The transverse speed of sound and shear modulus in this table come from MACE-MPA-0 calculations in MACE 0.3.16 and cover 11 crystals that contain aluminium.

| crystal | transverse speed of sound (km/s) | shear modulus (GPa) |
|---|---|---|
| Al4AsP3 (Amm2) | 3.97 | 42.40 |
| La2AlFeO6 (Fm-3m) | 3.87 | 97.46 |
| Hf2NbAl3C6 (C2) | 3.70 | 101.18 |
| Al2Ga4P3N3 (Cm) | 3.21 | 42.81 |
| AlNi3 (Cu3Au type) | 3.17 | 75.22 |
| AlRuBi2O6 (P4/mmm) | 2.35 | 49.77 |
| Zn2AlCu5 (I4/mmm) | 2.26 | 39.69 |
| MgZnAlCuTe4 (I-4) | 1.94 | 17.89 |
| Mn2AlGaPb2 (P4mm) | 1.56 | 20.79 |
| Al2Cd3HgPd2 (Pm) | 1.48 | 18.67 |
| AlAuSe2 (P3m1) | 1.09 | 7.34 |

- Shear modulus ranges from 7.34 GPa for AlAuSe2 up to 101.18 GPa for Hf2NbAl3C6.
- On the whole, shear modulus rises with transverse speed of sound in this table, with some exceptions.
- One exception is Al4AsP3: its transverse speed of sound is higher than that of AlNi3 (3.97 km/s against 3.17 km/s), yet its shear modulus is lower (42.40 GPa against 75.22 GPa).